Calculations with SevenNet-0 in SevenNet have now been completed for 9 crystals of space group R3m, and the table presents the resulting density, formation energy and mean nearest-neighbour distance. It should be stated that the mean atomic mass follows from the formula alone and is not a calculated quantity.

```
crystal     density (g/cm³)  formation energy (eV/atom)  mean nearest-neighbour distance (Å)  mean atomic mass (u)
Cd2TeSe                 5.4                      −0.544                               2.7380                   108
Ti2FeCoSb2              7.3                      −0.585                               2.5333                    76
Al2In2As3P              4.3                      −0.366                               2.4919                    67
TiTaSiC                 8.3                      −0.767                               2.2763                    67
TiTaCN                 10.1                      −1.161                               2.1656                    64
MgZn3O4                 4.8                      −1.763                               1.9997                    36
K3AgH2N2                2.8                       0.079                               1.8284                    32
AlBSbN                  5.1                      −0.251                               1.7798                    43
B8AsP3N4                3.6                      −0.249                               1.6777                    19
```

The density ranges from 2.8 g/cm³ for K3AgH2N2 to 10.1 g/cm³ for TiTaCN. The table shows a tendency for the formation energy to decrease as the density increases, though not without exceptions.

Ti2FeCoSb2 and MgZn3O4 form an exception: the higher density belongs to Ti2FeCoSb2 (7.3 g/cm³, compared with 4.8 g/cm³), whereas its formation energy (−0.585 eV/atom) is higher than that of MgZn3O4 (−1.763 eV/atom). The 3 crystals that contain titanium have a mean density of 8.6 g/cm³, compared with 4.3 g/cm³ for the others.